# Summary of volume per atom, density, lattice parameter c and band gap for crystals of space group Cm that contain carbon

The table lists the volume per atom, density, lattice parameter c and band gap of 10 crystals of space group Cm that contain carbon, calculated with HSE06 in the unnamed plane-wave code.

```
crystal	volume per atom (Å³)	density (g/cm³)	c (Å)	band gap (eV)
TiW2CN2	9.888	12.75	5.6899	0.0
NbW2CN2	10.302	13.45	5.7746	0.0
TaW2CN2	10.318	15.79	5.7757	0.0
Si2GeC	14.871	3.93	5.6950	1.5
HfNbC	15.018	10.45	5.1287	0.0
Cu2AgC3S3N3	19.630	2.88	5.9969	3.3
CuAg2C3S3N3	21.532	2.91	6.1148	3.3
SiGe6Sn4C	23.910	5.50	7.0583	0.0
Ag3TeC3S2N3	25.668	3.20	6.4168	3.2
Ag3Te2C3SN3	27.862	3.42	6.5446	3.0
```

Crystals with a larger volume per atom mostly had a larger lattice parameter c as well. One exception was HfNbC: its volume per atom was larger than that of NbW2CN2 (15.018 Å³ against 10.302 Å³), yet its lattice parameter c was smaller (5.1287 Å against 5.7746 Å). At the top of the range in lattice parameter c stood SiGe6Sn4C with 7.0583 Å, and at the bottom HfNbC with 5.1287 Å.